## Mean nearest-neighbour distance, band gap and density of crystals of space group P6_3mc

Take 7 crystals of space group P6_3mc. Their mean nearest-neighbour distance, band gap and density, as listed below, were obtained from r2SCAN+D3(BJ) calculations in GPAW 26.7.0. The mean atomic mass is not a calculated result. It follows directly from the formula.

| crystal | mean atomic mass (u) | mean nearest-neighbour distance (Å) | band gap (eV) | density (g/cm³) |
|---|---|---|---|---|
| HfTeSe | 128 | 2.7534 | 0.31 | 7.59 |
| SnTe2 | 125 | 2.9583 | 0.00 | 6.54 |
| WSeS | 98 | 2.4479 | 1.04 | 8.54 |
| NaHgP | 85 | 2.6313 | 0.00 | 5.68 |
| HfS2 | 81 | 2.5415 | 1.44 | 5.94 |
| SnS2 | 61 | 2.5679 | 1.60 | 4.40 |
| NbSbC2 | 60 | 2.0913 | 0.00 | 5.46 |

SnTe2 has the largest mean nearest-neighbour distance here, 2.9583 Å. NbSbC2 has the smallest, 2.0913 Å. Now compare the mean atomic mass with the mean nearest-neighbour distance. Crystals whose mean atomic mass is higher mostly have a larger mean nearest-neighbour distance too. This is a tendency, not a strict rule. Compare WSeS with SnS2. The mean atomic mass is 98 u for WSeS and 61 u for SnS2. The mean nearest-neighbour distance is 2.4479 Å for WSeS and 2.5679 Å for SnS2. So here the trend breaks, since the mean nearest-neighbour distance of WSeS is smaller.